Calculations with PBEsol in Quantum ESPRESSO supplied the formation energy and minimum optical phonon frequency shown for the 13 crystals of space group R3m in this table.

```
crystal,formation energy (eV/atom),min. optical phonon at Γ (cm⁻¹)
LiAlS2,-1.1485,81.9
LiCoSeO,-0.9743,184.3
Al4PN3,-1.0172,95.8
GeSnTeSe,-0.2608,70.7
SiGe,0.0205,83.4
AlB4As4N,-0.2404,82.7
GeS,-0.2896,93.5
In2CS,0.2455,65.9
GeSe,-0.2467,76.4
MgCd4Te3Se2,-0.5273,21.4
SiGe4SnN8,-0.1776,150.1
CdHgSeS,-0.3710,27.2
ScZnInO4,-2.2533,79.7
```

No crystal here exceeds LiCoSeO in minimum optical phonon frequency, and none falls below MgCd4Te3Se2, whose value of 21.4 cm⁻¹ compares with 184.3 cm⁻¹ for LiCoSeO. Plotted against each other, the formation energy and the minimum optical phonon frequency of these crystals scatter without a clear trend.